The table below lists the density, Fermi velocity and volume per atom of 11 crystals of three elements, calculated with PBEsol in VASP 6.6.1. Unlike the other columns, the mean atomic mass comes from the formula alone and not from the calculations.

```
crystal     structure  mean atomic mass (u)  density (g/cm³)  mean Fermi velocity (×10⁵ m/s)  volume per atom (Å³)
Zn2AuRe        P4/mmm                128.49            14.60                            4.47                  14.6
ScPt2Sn       Heusler                138.46            13.19                            6.48                  17.4
VWGe             I4mm                102.47            11.94                            3.35                  14.2
TaVC2            R-3m                 63.98            10.71                            4.94                   9.9
LiAg2Bi       Heusler                107.92             9.12                            7.76                  19.7
Fe2CoNi          P2/m                 57.33             8.85                            2.61                  10.8
V2SbTe          P-6m2                 87.81             7.27                            2.47                  20.1
LaZnGa          P-6m2                 91.34             6.79                            3.23                  22.3
LiNiO2         P4/mmm                 24.41             5.27                            3.54                   7.7
ZnAlC    half-Heusler                 34.79             4.80                            7.04                  12.0
Ca2InAg          Amm2                 75.71             4.57                            3.90                  27.5
```

At 7.76 ×10⁵ m/s, the Fermi velocity of LiAg2Bi is the highest listed here. The lowest value, 2.47 ×10⁵ m/s, is that of V2SbTe. The Fermi velocity does not follow the mean atomic mass in any clear way here.